**Calculated volume per atom, density, minimum direct gap and effective hole mass of crystals that contain magnesium**

The 11 crystals that contain magnesium in the table are listed with their volume per atom, density, minimum direct gap and effective hole mass. These were obtained from calculations with SCAN in VASP.

```
crystal    structure  volume per atom (Å³)  density (g/cm³)  minimum direct gap (eV)  hole mass (mₑ)
MgCd2Te3        Imm2                  34.3            5.099                      1.6            0.28
BaMgC4          Cmmm                  19.5            2.978                      2.6            1.33
Mg4TiSiO8      F-43m                   9.9            3.620                      5.2            2.18
MgSe       rock salt                  20.3            4.226                      3.4            0.40
MgZnO2         P-4m2                  11.7            4.303                      2.5            0.91
MgBeC4          Cmmm                  11.2            2.010                      2.9            1.50
NaMgCuTe2      P-4m2                  27.4            4.429                      1.4            0.44
LaYMgO4         I4mm                  12.7            5.918                      3.3            1.75
Mg4Te3Se        P3m1                  31.6            3.673                      2.6            0.56
MgCd2S3         Imm2                  24.2            3.947                      2.2            0.51
MgAs2O6      P-42_1m                   9.7            5.127                      0.6            2.32
```

A larger volume per atom generally goes with a smaller effective hole mass. An exception: Mg4Te3Se, with a larger volume per atom than MgSe (31.6 Å³ against 20.3 Å³), has an effective hole mass of 0.56 mₑ, which is larger than the 0.40 mₑ of MgSe. Mean volume per atom: 31.1 Å³ for the 3 crystals that contain tellurium, 14.9 Å³ for the rest.